Longitudinal speed of sound, Debye temperature, mean nearest-neighbour distance and minimum optical phonon frequency across crystals that contain aluminium

The table lists longitudinal speed of sound, Debye temperature, mean nearest-neighbour distance and minimum optical phonon frequency for 9 crystals that contain aluminium. All values were calculated with PET-MAD-S 1.6 in UPET.

```
crystal             longitudinal speed of sound (km/s)  elastic Debye temperature (K)  mean nearest-neighbour distance (Å)  min. optical phonon at Γ (cm⁻¹)
AlWBi (I4mm)                                       4.3                            317                               2.7746                              117
Al3In3Sb4P2 (P3m1)                                 4.3                            254                               2.5730                               28
AlTlCu2SeS3 (P1)                                   4.5                            273                               2.3376                               63
AlInAs2 (R3m)                                      4.7                            288                               2.5001                               58
NbAlPtRu (P4mm)                                    5.0                            324                               2.6232                               95
AlGaTlP3 (Imm2)                                    5.1                            335                               2.4146                               58
Al3Cu3Ag (R3m)                                     5.1                            370                               2.6203                               53
Al2BAs2P (I-4m2)                                   6.7                            497                               2.2686                              123
Al2GaP3 (P3m1)                                     7.0                            488                               2.3650                               84
```

The Debye temperature of Al2BAs2P is the highest here, at 497 K. That of Al3In3Sb4P2 is the lowest, at 254 K. Debye temperature and longitudinal speed of sound go together, as a rule. A higher Debye temperature mostly comes with a higher longitudinal speed of sound. Compare AlWBi with AlTlCu2SeS3. The Debye temperature is 317 K for AlWBi and 273 K for AlTlCu2SeS3. The longitudinal speed of sound is 4.3 km/s and 4.5 km/s. So AlWBi has the higher Debye temperature and yet the lower longitudinal speed of sound. Averaged over the 4 crystals that contain phosphorus, the Debye temperature is 394 K. Over all other crystals it is 314 K.